### Point defects in crystals that contain oxygen: gap between filled and empty levels and maximum atomic spin moment

The gap between filled and empty levels and maximum atomic spin moment given here for 11 point defects in crystals that contain oxygen are calculated values, obtained with PBEsol in CP2K.

```
crystal    crystal structure                            defect  gap between filled and empty levels (eV)  max. spin moment of an atom (μB)
HfGeO4                I4_1/a        Al-doped, cell of 24 atoms                                     0.000                               0.1
TiO2                P4_2/mnm  F interstitial, cell of 25 atoms                                     1.013                               0.5
Ga2O3                   C2/m                           5.56% N                                     1.201                               0.9
Zr3GeO8                 Cmmm         N-doped, cell of 24 atoms                                     0.781                               0.9
ZnCdSn2O6                 R3        Bi-doped, cell of 40 atoms                                     0.000                               0.2
ZrO2                P4_2/nmc         Y-doped, cell of 24 atoms                                     0.000                               0.1
Y2O3                    Ia-3        Au-doped, cell of 40 atoms                                     0.698                               0.8
HfSiO4                 P-6m2         P-doped, cell of 36 atoms                                     1.058                               0.9
TaNbO5                  Pmm2                              5% N                                     0.000                               0.9
SnSiO4                  Cmmm                           12.5% N                                     0.844                               1.0
Sc2Ti2O7                C2/m                            25% Pb                                     0.000                               0.4
```

A larger maximum atomic spin moment is in general accompanied by a larger gap between filled and empty levels. One departure is seen for TaNbO5 with 5% N, whose maximum atomic spin moment of 0.9 μB is larger than the 0.5 μB of the F interstitial in TiO2, while its gap between filled and empty levels of 0.000 eV is smaller than the 1.013 eV of the F interstitial in TiO2.